### Band gap and ionisation energy of films that contain lithium

The band gap and ionisation energy given here for 9 films that contain lithium were obtained by calculation, with PBEsol as the method and Quantum ESPRESSO 7.5 as the code.

```
crystal         crystal structure                     film  band gap (eV)  ionisation energy (eV)
Li2TaNbO6(010)               Amm2                   13.1 Å            3.4                     7.7
LiCl(110)               rock salt                   16.1 Å            5.2                     6.7
LiSiNO(100)                Pca2_1                   10.4 Å            3.6                     6.0
LiCuBr2(100)               Pmn2_1                    4.0 Å            2.6                     5.4
LiInO2(110)              I4_1/amd                    4.6 Å            1.1                     5.0
Li9AgO5(311)                    –  14 Å, Ag at the surface            1.1                     4.8
LiMgN(101)                      –  12 Å, Li at the surface            1.3                     3.3
Li2ZrN2(10-11)              P-3m1                    5.0 Å            1.6                     2.8
Li4NF(001)                 I4_1/a                    4.9 Å            0.8                     2.5
```

The largest band gap in this set belongs to LiCl(110) (5.2 eV), and the smallest band gap belongs to Li4NF(001) (0.8 eV). Across the table, crystals with a higher ionisation energy mostly have a larger band gap as well, although the link is not strict. One exception is LiInO2(110) compared with Li2ZrN2(10-11). Although the ionisation energy of LiInO2(110) is higher, at 5.0 eV against 2.8 eV, its band gap of 1.1 eV is smaller than the 1.6 eV of Li2ZrN2(10-11).